This section reports calculated values of the formation energy and mean nearest-neighbour distance for 9 crystals that contain cobalt. All calculations were carried out in CP2K at the PBE level.

| crystal | structure | formation energy (eV/atom) | mean nearest-neighbour distance (Å) |
|---|---|---|---|
| CoPdSi2 | Pmc2_1 | -0.4882 | 2.321 |
| CoNiRu2Si8 | C2/m | -0.3324 | 2.331 |
| Ga3Co | P4_2/mnm | -0.2454 | 2.381 |
| CoNiAs2 | P-3m1 | -0.2067 | 2.430 |
| CaZnAl8Co2 | Cmmm | -0.3296 | 2.503 |
| CaAl8CdCo2 | Cmmm | -0.2591 | 2.529 |
| NbCo3 | Cu3Au type | -0.1328 | 2.575 |
| TiAlCoMo | Pmmm | -0.2477 | 2.604 |
| TiAlCoPt | Pmmm | -0.6793 | 2.625 |

Within this set, the mean nearest-neighbour distance shows no evident dependence on the formation energy. The formation energy ranges from -0.6793 eV/atom for TiAlCoPt to -0.1328 eV/atom for NbCo3.